**Lattice parameter a and longitudinal speed of sound calculated for crystals of space group P4/nmm that contain antimony**

The table below gives lattice parameter a and longitudinal speed of sound for 8 crystals of space group P4/nmm that contain antimony. All values were obtained from PBEsol calculations carried out in the unnamed plane-wave code.

```
crystal	a (Å)	longitudinal speed of sound (km/s)
TaSiSb	3.636	5.3
PaSb2	4.283	3.9
NaMgSb	4.611	3.8
LaPdSb2	4.472	3.7
LaAuSb2	4.420	3.6
BaZnPdSb2	4.764	3.7
ThSbS	4.139	4.2
La2SbTe3	4.422	3.8
```

In general, the longitudinal speed of sound is lower where the lattice parameter a is larger, with some exceptions. An example that departs from the trend is NaMgSb. Its lattice parameter a of 4.611 Å lies above the 4.420 Å of LaAuSb2, yet its longitudinal speed of sound is higher: 3.8 km/s against 3.6 km/s. The lattice parameter a ranges from 3.636 Å for TaSiSb to 4.764 Å for BaZnPdSb2.